Here are the longitudinal speed of sound and elastic constant C33 for 12 crystals of three elements. All values were calculated with PET-MAD-S 1.6, using UPET.

| crystal | structure | longitudinal speed of sound (km/s) | C33 (GPa) |
|---|---|---|---|
| Si4SnC5 | P3m1 | 9.674 | 484.14 |
| MoSi3C4 | P3m1 | 9.318 | 449.52 |
| ZrZnN2 | P3m1 | 7.101 | 372.39 |
| YSc2N3 | P4/mmm | 8.574 | 361.46 |
| HfNbC2 | P-6m2 | 6.211 | 324.03 |
| Ru3SiGe4 | P3m1 | 4.811 | 218.92 |
| Zn5TeS4 | R3m | 4.914 | 127.77 |
| NaMgP | P4/nmm | 6.702 | 95.11 |
| MgHgS2 | P3m1 | 3.980 | 91.38 |
| PdSnH6 | R-3 | 3.520 | 61.96 |
| GaAgSe2 | I-42d | 3.686 | 60.48 |
| MgHg4Se5 | I-4m2 | 3.025 | 53.94 |

The lowest longitudinal speed of sound belongs to MgHg4Se5, at 3.025 km/s. The highest belongs to Si4SnC5, at 9.674 km/s. Looking down the columns, the crystals with the higher elastic constant C33 usually also have the higher longitudinal speed of sound.

Compare Ru3SiGe4 and NaMgP: the elastic constant C33 is higher for Ru3SiGe4 (218.92 GPa, against 95.11 GPa), but the longitudinal speed of sound is lower (4.811 km/s, against 6.702 km/s). Taking the 3 crystals that contain carbon on their own, their longitudinal speed of sound averages 8.401 km/s, against 5.146 km/s for the rest.